# Crystals of space group Imm2: volume per atom and density of states near the Fermi level

Unnamed-code calculations at the PBEsol level were carried out for 9 crystals of space group Imm2, and the resulting volume per atom and density of states near the Fermi level are tabulated below. The mean atomic mass is not a result of the calculations but follows directly from the formula.

| crystal | volume per atom (Å³) | DOS within 0.2 eV of the Fermi level (states/eV per atom) | mean atomic mass (u) |
|---|---|---|---|
| CoNiRuGe6 | 15.427 | 0.439 | 72.7 |
| ZrHfTa2NbC5 | 11.510 | 0.317 | 78.5 |
| ScAu7Pt | 16.928 | 0.436 | 179.9 |
| CoNiMoSi6 | 13.655 | 0.275 | 42.5 |
| Ta2CN | 10.932 | 0.511 | 97.0 |
| CoNiIrSi6 | 13.514 | 0.262 | 53.2 |
| KCrSbO3 | 14.593 | 0.281 | 43.5 |
| Si2GeSnC2 | 14.950 | 0.246 | 45.3 |
| KYCrO3 | 13.155 | 0.424 | 38.0 |

The volume per atom ranges from 10.932 Å³ for Ta2CN to 16.928 Å³ for ScAu7Pt. Within this set of crystals, the density of states near the Fermi level shows no evident dependence on the volume per atom. For the 3 crystals that contain carbon, the volume per atom averages 12.464 Å³, whereas the remaining crystals average 14.545 Å³.